This table holds calculated values of the mean nearest-neighbour distance, surface energy and density of states near the Fermi level for 9 films that contain zirconium, obtained with PBE in Quantum ESPRESSO 7.5.

```
crystal           crystal structure    film  mean nearest-neighbour distance (Å)  surface energy (J/m²)  DOS within 0.2 eV of the Fermi level (states/eV per atom)
ZrRe2(10-10)               P6_3/mmc   9.2 Å                                2.708                  2.733                                                       1.00
ZrHf2CN2(10-10)               P-3m1  11.3 Å                                2.180                  2.663                                                       0.28
Zr2Ti3N5(100)                  C2/m   4.5 Å                                2.001                  2.644                                                       0.49
Zr2HfN3(001)                   Immm  19.4 Å                                2.236                  2.528                                                       0.42
Zr2TiNbN4(010)                 C2/m   6.3 Å                                2.068                  2.458                                                       0.51
ZrTiN2(11-20)                 P-6m2   7.7 Å                                2.081                  2.408                                                       0.54
Zr2HfAl3Ni3(010)               Amm2  17.8 Å                                2.563                  2.103                                                       0.63
ZrCrRu2(110)                 P4/mmm   8.9 Å                                2.602                  1.960                                                       1.24
ZrHfSi4(010)                   Amm2   3.7 Å                                2.465                  1.867                                                       0.79
```

ZrCrRu2(110) has the highest density of states near the Fermi level in the table, 1.24 states/eV per atom, and ZrHf2CN2(10-10) has the lowest, 0.28 states/eV per atom. Crystals with a higher density of states near the Fermi level tend to have a larger mean nearest-neighbour distance as well, though the relation is not strict. An exception is Zr2Ti3N5(100): its density of states near the Fermi level of 0.49 states/eV per atom is higher than that of ZrHf2CN2(10-10) (0.28 states/eV per atom), while its mean nearest-neighbour distance of 2.001 Å is smaller than that of ZrHf2CN2(10-10) (2.180 Å). The mean density of states near the Fermi level is 0.45 states/eV per atom among the 5 crystals that contain nitrogen and 0.92 states/eV per atom among the others.